## Single layers and their calculated band gap, ionisation energy and electron affinity

The table below gives band gap, ionisation energy and electron affinity for 7 single layers. All values were obtained from rev-vdW-DF2 calculations carried out in VASP. All structures used here were relaxed beforehand with PBEsol.

```
crystal   band gap (eV)  ionisation energy (eV)  electron affinity (eV)
TiSn2S6            0.55                    6.52                   5.971
SiP                1.89                    5.95                   4.067
GeP                1.65                    5.78                   4.130
ZrHf2S6            1.12                    6.49                   5.373
NbReW2S8           1.13                    5.72                   4.587
PbP                0.57                    5.47                   4.898
CrBrO              0.51                    5.37                   4.854
```

The values of the band gap span a range between CrBrO, at 0.51 eV, and SiP, at 1.89 eV. A larger electron affinity is mostly accompanied by a smaller band gap in this set, though not in every case. Compared with CrBrO, ZrHf2S6 has a larger electron affinity (5.373 eV versus 4.854 eV) but a band gap that is larger (1.12 eV versus 0.51 eV), contrary to the general tendency. Taking only the 3 crystals that contain phosphorus, the mean band gap comes to 1.37 eV. Over all other entries it is 0.83 eV.